Below are the surface energy, band gap and net spin moment per atom of 6 films that contain oxygen. The calculations used r2SCAN as implemented in GPAW.

```
crystal,crystal structure,film,surface energy (J/m²),band gap (eV),net moment per atom (μB)
VO2(100),P4_2/mnm,9.1 Å,0.699,0.000,0.3
TiNbO4(100),I-4m2,7.8 Å,0.784,0.000,0.0
NbCrO4(100),I-4m2,7.7 Å,0.837,1.278,0.5
NbVO4(100),P-42_1m,9.4 Å,1.044,0.583,0.3
YCrO3(001),Pnma,10.4 Å,1.793,1.363,0.6
NaCoO2(11-20),R-3m,7.2 Å,1.943,0.411,0.8
```

Compared pair by pair, the crystal whose surface energy is higher usually has the larger net spin moment per atom too. TiNbO4(100) and VO2(100) go against this tendency. TiNbO4(100) has the higher surface energy (0.784 J/m² against 0.699 J/m²), yet its net spin moment per atom is smaller: 0.0 μB against 0.3 μB. Of all entries, NaCoO2(11-20) has the largest net spin moment per atom (0.8 μB) and TiNbO4(100) the smallest net spin moment per atom (0.0 μB). The 3 crystals that contain niobium have a mean net spin moment per atom of 0.3 μB, the others a mean of 0.6 μB.